### Point defects in crystals that contain selenium: outward shift of the neighbours, defect formation energy and maximum shift of a host atom

The table below lists the outward shift of the neighbours, defect formation energy and maximum shift of a host atom of 8 point defects in crystals that contain selenium, all calculated with SevenNet-0 in SevenNet 0.13.0.

| crystal | crystal structure | defect | mean outward shift of neighbours (Å) | defect formation energy (eV) | max. shift of a host atom (Å) |
|---|---|---|---|---|---|
| PtSeS | – | S-on-Se antisite, sheet, cell of 36 atoms | -0.01 | 0.0 | 0.043 |
| Cd6TeSe3S2 | Pm | S-on-Se antisite (site 3 of 3), cell of 24 atoms | -0.08 | 0.0 | 0.101 |
| Li2ZnSeO | P4/mmm | Se-on-Zn antisite, cell of 40 atoms | 0.13 | 2.5 | 0.127 |
| NiSe | NiAs type | Ni-on-Se antisite, cell of 32 atoms | 0.00 | 1.1 | 0.130 |
| Zn3SeS2 | P3m1 | S-on-Zn antisite (site 5 of 6), cell of 36 atoms | 0.10 | 3.0 | 0.193 |
| GaSe | – | Se vacancy, sheet, cell of 35 atoms | -0.18 | 2.0 | 0.211 |
| Li8SeS3 | Pm-3m | Li-on-Se antisite, cell of 48 atoms | 0.26 | 4.6 | 0.263 |
| AlTlSeS | R3m | Tl-on-Al antisite, cell of 28 atoms | 0.25 | 2.5 | 0.296 |

The Tl-on-Al antisite in AlTlSeS has the largest maximum shift of a host atom in the table (0.296 Å), and the S-on-Se antisite in PtSeS has the smallest maximum shift of a host atom (0.043 Å). Crystals with a larger maximum shift of a host atom mostly have a higher defect formation energy as well, though not in every case. It doesn't hold for the Se vacancy in GaSe and the Se-on-Zn antisite in Li2ZnSeO. With 0.211 Å against 0.127 Å, the Se vacancy in GaSe has the larger maximum shift of a host atom of the two, yet its defect formation energy (2.0 eV) is lower than that of the Se-on-Zn antisite in Li2ZnSeO (2.5 eV). Note on the defects: they are neutral, and the reference for added or removed atoms is the pure elements.